Below: density and longitudinal speed of sound for 12 crystals that contain scandium, as calculated with PET-OMAD-S in UPET 0.3.1.

| crystal | structure | density (g/cm³) | longitudinal speed of sound (km/s) |
|---|---|---|---|
| Sc4AlN5 | R-3m | 4.4 | 9.760 |
| ScInO3 | P6_3/mmc | 5.4 | 6.679 |
| Sc3GaPb | Pm-3m | 5.5 | 4.461 |
| Lu2ScIn9 | P-3m1 | 8.7 | 3.275 |
| YSc2AlN4 | R3m | 4.9 | 8.664 |
| Sc4InN5 | I4/mmm | 5.3 | 8.442 |
| La3ScP4 | Pm-3m | 4.8 | 4.454 |
| Y2Sc6AlInN10 | P1 | 5.2 | 8.189 |
| LuSc3Au4Sn4 | P-43m | 9.7 | 3.916 |
| LuScIn2N4 | P2/m | 8.6 | 6.252 |
| Sc2GaC2 | I4/mmm | 4.5 | 7.565 |
| Sc3SbTe5Se | Cm | 5.6 | 2.988 |

LuSc3Au4Sn4 came out with the highest density (9.7 g/cm³), while Sc4AlN5 had the lowest density (4.4 g/cm³). The table showed a tendency for the longitudinal speed of sound to be lower in crystals whose density was higher. One case ran the other way: ScInO3, with the higher density (5.4 g/cm³ against 4.8 g/cm³ for La3ScP4), had a longitudinal speed of sound of 6.679 km/s, higher than the 4.454 km/s of La3ScP4. The density of Lu2ScIn9 (8.7 g/cm³) was close to that of LuScIn2N4 (8.6 g/cm³). Their longitudinal speed of sound still differed clearly, at 3.275 km/s against 6.252 km/s. Some of these crystals exist only on paper. Calculations of this kind gave no indication whether all of them can be made.